Given below are mean nearest-neighbour distance, Young's modulus and Poisson's ratio of 14 crystals of space group C2/m that contain copper, as calculated with MACE-MPA-0 using MACE.

| crystal | mean nearest-neighbour distance (Å) | Young's modulus (GPa) | Poisson's ratio |
|---|---|---|---|
| Y2InCu3O6 | 1.95 | 91 | 0.36 |
| Cu3Au5Sn8 | 2.73 | 52 | 0.38 |
| Cs2CuAuO2 | 2.27 | 16 | 0.36 |
| GaIn2Cu3O6 | 1.93 | 111 | 0.35 |
| GaInCu2O4 | 1.92 | 118 | 0.34 |
| Ta4Co7Cu | 2.51 | 205 | 0.35 |
| TlCu7O4 | 1.92 | 23 | 0.45 |
| BaSrCuO3 | 2.20 | 119 | 0.28 |
| Al4CoCu | 2.58 | 108 | 0.36 |
| ScIn2Cu3O6 | 1.94 | 92 | 0.37 |
| CuRu | 2.51 | 194 | 0.33 |
| CoCu | 2.46 | 184 | 0.31 |
| NiCu6 | 2.54 | 138 | 0.33 |
| AlGaCu2O4 | 1.90 | 165 | 0.31 |

The mean nearest-neighbour distance ranges from 1.90 Å for AlGaCu2O4 to 2.73 Å for Cu3Au5Sn8. No consistent trend links the mean nearest-neighbour distance to the Young's modulus across these crystals.